**Maximum zone-centre phonon frequencies without LO shift for a set of crystals of space group P-4m2**

For 16 crystals of space group P-4m2, the maximum zone-centre phonon frequencies without LO shift were calculated with MACE-MPA-0+D3(BJ), using MACE, and are collected in the table below. Unlike the other columns, the mean atomic mass comes from the formula alone and was not calculated.

```
crystal        max. phonon at Γ, no LO shift (cm⁻¹)  mean atomic mass (u)
NbAlO4                                        707.0                  30.6
GaAlN2                                        711.9                  31.2
ScNbO4                                        632.1                  33.6
YAlN2                                         584.6                  36.0
Zr3GeO8                                       659.7                  39.5
YGaN2                                         576.2                  46.7
Zr2Hf4SiGeO16                                 930.1                  52.2
HfGeO4                                        722.6                  52.5
ZrHfO4                                        642.0                  55.6
YInN2                                         560.8                  57.9
GaIn3P4                                       347.5                  67.3
In2PN                                         429.0                  68.7
MgZnTe2                                       265.7                  86.2
ZnCdTe2                                       169.3                 108.2
HgZnTe2                                       167.3                 130.3
CdHgI4                                        158.0                 136.8
```

The highest maximum zone-centre phonon frequency without LO shift belongs to Zr2Hf4SiGeO16, at 930.1 cm⁻¹. The lowest maximum zone-centre phonon frequency without LO shift belongs to CdHgI4, at 158.0 cm⁻¹. There is a general trend in the table. When the maximum zone-centre phonon frequency without LO shift is higher, the mean atomic mass is in most cases lower. An exception can be seen in HfGeO4 and ScNbO4. With a maximum zone-centre phonon frequency without LO shift of 722.6 cm⁻¹ against 632.1 cm⁻¹, HfGeO4 has the higher maximum zone-centre phonon frequency without LO shift, and still its mean atomic mass is higher: 52.5 u against 33.6 u for ScNbO4. If we take only the 3 crystals that contain tellurium, the mean maximum zone-centre phonon frequency without LO shift is 200.8 cm⁻¹. The crystals outside this group give a mean of 589.3 cm⁻¹.